### Computed mean nearest-neighbour distance and surface energy for films with (001) faces that contain cobalt

The table below lists the mean nearest-neighbour distance and surface energy of 10 films with (001) faces that contain cobalt, all of which were calculated with PET-OMat-S in UPET.

```
crystal       crystal structure    film  mean nearest-neighbour distance (Å)  surface energy (J/m²)
CoMoSi(001)                Pnma  10.4 Å                                2.354                  2.884
FeCo4(001)                 C2/m  15.8 Å                                2.432                  2.564
Co3Se4(001)                C2/m  10.6 Å                                2.300                  1.029
Co6Ru(001)                 C2/m  11.0 Å                                2.439                  2.733
Al2CoNi(001)               P2_1  13.7 Å                                2.390                  2.462
Co2Cu(001)                 P2/m   6.1 Å                                2.432                  1.692
FeCo(001)                  P2/c   5.7 Å                                2.356                  2.567
FeCo5(001)                 P2/m   6.0 Å                                2.471                  2.121
Co4Ru(001)                 C2/m  15.8 Å                                2.468                  2.691
CoSb2(001)               P2_1/c   8.8 Å                                2.478                  0.733
```

In the present set, the mean nearest-neighbour distance varies without any clear dependence on the surface energy.